# Table of lattice parameter a and minimum optical phonon frequency: crystals of space group Imm2 that contain sulfur

This table holds the lattice parameter a and minimum optical phonon frequency of 8 crystals of space group Imm2 that contain sulfur. All values were computed in the unnamed plane-wave code at the PBEsol level.

```
crystal,a (Å),min. optical phonon at Γ (cm⁻¹)
Mg4CdSe4S,4.1854,42
ZnCdHgS3,3.9932,32
MgCdHg3S5,4.1347,24
Hg3SeS2,4.2121,23
Ag2GeTeS2,4.1345,33
CdHg2S3,4.1481,27
Be4SnSe4S,3.6470,-32
Cd2HgS3,4.1352,33
```

No crystal here has a minimum optical phonon frequency above that of Mg4CdSe4S, which is 42 cm⁻¹, and none has one below that of Be4SnSe4S, which is -32 cm⁻¹. The lattice parameters a do not follow the minimum optical phonon frequencies in any clear way in these data. Taking only the 5 crystals that contain cadmium, the mean minimum optical phonon frequency comes to 32 cm⁻¹, against 8 cm⁻¹ for the remaining ones. Imaginary phonon frequencies are listed here with a minus sign. So a negative number in the table means the structure cannot be stable in this form.